The bulk modulus and effective hole mass given here for 8 crystals that contain nitrogen are results of r2SCAN calculations run in VASP.

```
crystal           bulk modulus (GPa)  hole mass (mₑ)
Al2PN (P-4m2)                    133            0.49
GaAl3N4 (P-43m)                  206            0.64
Sc4AlN5 (I4/m)                   219            0.38
Y2AlN3 (Immm)                    181            0.44
Y3AlN4 (Pm)                      129            0.83
ScIn5N6 (P31m)                   141            0.42
Sc4InN5 (I4/m)                   206            0.45
CaTaNO2 (P4/mmm)                 218            0.31
```

The highest bulk modulus in the table belongs to Sc4AlN5, at 219 GPa, and the lowest to Y3AlN4, at 129 GPa. The effective hole mass tends to fall as the bulk modulus rises across the table. Compared with ScIn5N6, GaAl3N4 goes against the tendency. Its bulk modulus is higher (206 GPa against 141 GPa), but its effective hole mass is larger (0.64 mₑ against 0.42 mₑ).